Listed below are the longitudinal speed of sound and transverse speed of sound of 14 crystals that contain selenium, as calculated using SevenNet-l3i5 and the SevenNet 0.13.0 code. The mean atomic mass was obtained from the formula and not from the calculations.

| crystal | mean atomic mass (u) | longitudinal speed of sound (km/s) | transverse speed of sound (km/s) |
|---|---|---|---|
| Au3AsSe3 (R3c) | 129.0 | 2.13 | 1.059 |
| PbSe (rock salt) | 143.1 | 3.07 | 1.647 |
| Pb2SeS (C2/m) | 131.4 | 3.22 | 1.726 |
| Cd6Te3Se2S (Cm) | 103.9 | 3.22 | 1.533 |
| GeSb2Te2Se2 (R-3m) | 104.2 | 3.24 | 1.407 |
| Ag2SiSe3 (Cmc2_1) | 80.1 | 3.26 | 1.391 |
| Cd6Se5S (R3) | 91.8 | 3.54 | 1.632 |
| ZnCu2GeTe3Se (P1) | 90.9 | 3.67 | 1.812 |
| Cu2GeSe3 (Cm) | 72.8 | 3.77 | 1.678 |
| LiGa2CuSe4 (I-4) | 65.7 | 3.84 | 2.012 |
| Cd2Cu2SeS3 (Cm) | 65.9 | 3.88 | 1.563 |
| MgGa2Se2S2 (C2) | 55.1 | 4.00 | 2.227 |
| MnBeSe2 (P-4m2) | 55.5 | 4.94 | 2.428 |
| NbSe2F (P4/mmm) | 67.5 | 4.99 | 2.319 |

As a rule, though not without exceptions, crystals whose mean atomic mass is higher have a lower longitudinal speed of sound. One departure from the trend involves NbSe2F and LiGa2CuSe4: NbSe2F has the higher mean atomic mass of the two (67.5 u versus 65.7 u) but the higher longitudinal speed of sound (4.99 km/s versus 3.84 km/s). The longitudinal speed of sound ranges from 2.13 km/s for Au3AsSe3 to 4.99 km/s for NbSe2F.